We calculated the lattice parameter a and Fermi velocity for 13 crystals with the rock-salt structure with vdW-DF-C09 in SIESTA 5.4.2. The results are given in the table. The column for mean atomic mass did not come from the calculations. It was worked out from the formula.

| crystal | a (Å) | mean Fermi velocity (×10⁵ m/s) | mean atomic mass (u) |
|---|---|---|---|
| SiC | 4.072 | 5.4 | 20.05 |
| TiN | 4.222 | 7.3 | 30.94 |
| TiSi | 5.061 | 3.5 | 37.98 |
| ScS | 5.162 | 7.6 | 38.51 |
| ScSe | 5.426 | 6.6 | 61.96 |
| GaSe | 5.505 | 9.4 | 74.35 |
| SnP | 5.570 | 14.3 | 74.84 |
| CdSe | 5.653 | 4.2 | 95.69 |
| GaSb | 5.774 | 11.5 | 95.74 |
| SnAs | 5.783 | 14.9 | 96.82 |
| SnSb | 6.144 | 13.7 | 120.23 |
| InTe | 6.224 | 9.8 | 121.21 |
| GaBi | 5.952 | 12.6 | 139.35 |

The table showed a tendency for the mean atomic mass to be higher in crystals whose Fermi velocity was higher. This did not hold for ScS and CdSe. Although the Fermi velocity was higher for ScS (7.6 ×10⁵ m/s) than for CdSe (4.2 ×10⁵ m/s), the mean atomic mass of ScS (38.51 u) was lower than that of CdSe (95.69 u). Another departure appeared when SnP was compared with InTe. Although SnP had a higher Fermi velocity (14.3 ×10⁵ m/s versus 9.8 ×10⁵ m/s), the mean atomic mass we obtained for it, 74.84 u, was lower than that of InTe, which was 121.21 u. With only one element exchanged for its heavier group partner at each step, the Fermi velocity did not move consistently: SnP 14.3 ×10⁵ m/s, SnAs 14.9 ×10⁵ m/s, SnSb 13.7 ×10⁵ m/s. The Fermi velocity was highest for SnAs and lowest for TiSi, with values of 14.9 ×10⁵ m/s and 3.5 ×10⁵ m/s. Taking only the 3 crystals that contain tin, we obtained a mean Fermi velocity of 14.3 ×10⁵ m/s, compared with 7.8 ×10⁵ m/s for all others.